For 7 crystals of space group P6_3/mmc, minimum optical phonon frequency, maximum zone-centre phonon frequency without LO shift, volume per atom and density were computed at the rev-vdW-DF2 level using CP2K and are summarized in the table.

```
crystal  min. optical phonon at Γ (cm⁻¹)  max. phonon at Γ, no LO shift (cm⁻¹)  volume per atom (Å³)  density (g/cm³)
NbS2                                  18                                388.30                19.625            4.429
BaO                                   82                                273.54                25.804            4.933
VC                                   326                                723.47                10.531            4.963
NbC                                  233                                660.13                13.262            6.568
MoSe2                                 24                                343.88                20.898            6.725
TaSn                                 -43                                223.41                27.847            8.934
TaC                                  172                                702.36                13.005           12.319
```

Ordering the crystals by maximum zone-centre phonon frequency without LO shift gives exactly the reverse sequence of ordering them by volume per atom. The volume per atom of TaSn, 27.847 Å³, is the maximum of the set. The minimum, 10.531 Å³, belongs to VC. The homologous series VC 10.531 Å³, NbC 13.262 Å³, TaC 13.005 Å³ shows no uniform trend in volume per atom. In the table, imaginary phonon frequencies are given as negative values. Their presence shows that the structure is not stable in this configuration.